### Net spin moments per atom of crystals that contain nickel

For 14 crystals that contain nickel, the net spin moments per atom were calculated with LDA using SIESTA 5.4.2. The results are collected in the following table. Structural relaxation had been performed separately, with PBE, before the values reported here were computed. The mean atomic mass in the table is not a calculated result but follows directly from the chemical formula.

| crystal | structure | net moment per atom (μB) | mean atomic mass (u) |
|---|---|---|---|
| MnFe2Ni7Pt2 | Pmmm | 1.183 | 80.6 |
| FeNi2 | Cmmm | 1.336 | 57.7 |
| In4CoNi5AgPd | Pmm2 | 0.089 | 85.5 |
| HfCoNiSi2 | I-4m2 | 0.001 | 70.5 |
| NiCuS2 | P-6m2 | 0.000 | 46.6 |
| NiO | R-3m | 0.000 | 37.3 |
| V4Ni4Si3Sn | P-43m | 0.302 | 53.5 |
| NiCuO2 | P4/mmm | 0.000 | 38.6 |
| FeCo2Ni2Ru | Pc | 1.026 | 65.4 |
| Ni5Pt | Pmmm | 0.597 | 81.4 |
| NiS | rock salt | 0.000 | 45.4 |
| FeNiO2 | R-3m | 1.414 | 36.6 |
| Ni2PbAs2H2O10 | C2/m | 0.115 | 37.4 |
| Mn3Ni4Pd | Cmmm | 1.580 | 63.3 |

For the crystals considered here, the mean atomic mass and the net spin moment per atom vary largely independently of each other. The crystals NiO and FeNiO2 have nearly the same mean atomic mass (37.3 u and 36.6 u) but clearly different values of net spin moment per atom (0.000 μB and 1.414 μB). For the rest of the table the mean net spin moment per atom is 0.268 μB, whereas for the 4 crystals that contain iron it is 1.240 μB.